# Calculated elastic constant C33 and volume per atom of crystals that contain thorium

This section treats 17 crystals that contain thorium. The table gives their elastic constant C33 and volume per atom, each computed with PET-OMat-S in UPET.

```
crystal            C33 (GPa)  volume per atom (Å³)
ThPb2 (P4/nmm)           116                31.497
ThInTe (P4/nmm)           84                30.067
ThSb2 (P4/nmm)            92                29.866
ThPtPb (P-62m)           151                24.870
ThAs2 (P4/nmm)           114                24.271
ThNiPb (P-62m)           139                22.821
ThCoPb (P-62m)           147                22.272
ThCu2 (P6/mmm)           103                19.373
ThFe2 (I4/mmm)           148                19.299
ThGa2Ru2 (I4/mmm)        213                18.587
ThAl8Pd4 (I4/mmm)        212                16.696
ThIn4C4 (I4/m)           267                16.644
ThRu3Si2 (P6/mmm)        329                16.567
ThNi2Si2 (I4/mmm)        229                15.875
ThV2H2 (P6/mmm)          260                12.994
ThAl4C4 (I4/m)           361                12.674
ThFe2H2 (P6/mmm)         213                11.610
```

The volume per atom and the elastic constant C33 largely run against each other: where the volume per atom is larger, the elastic constant C33 is usually lower. ThPtPb and ThCu2 depart from the trend. With a volume per atom of 24.870 Å³, ThPtPb exceeds ThCu2 (19.373 Å³), yet the elastic constant C33 of ThPtPb, 151 GPa, is higher than that of ThCu2, 103 GPa. For ThAl8Pd4 the volume per atom is 16.696 Å³, for ThRu3Si2 it is 16.567 Å³, almost the same. The elastic constant C33, in contrast, differs clearly: 212 GPa and 329 GPa.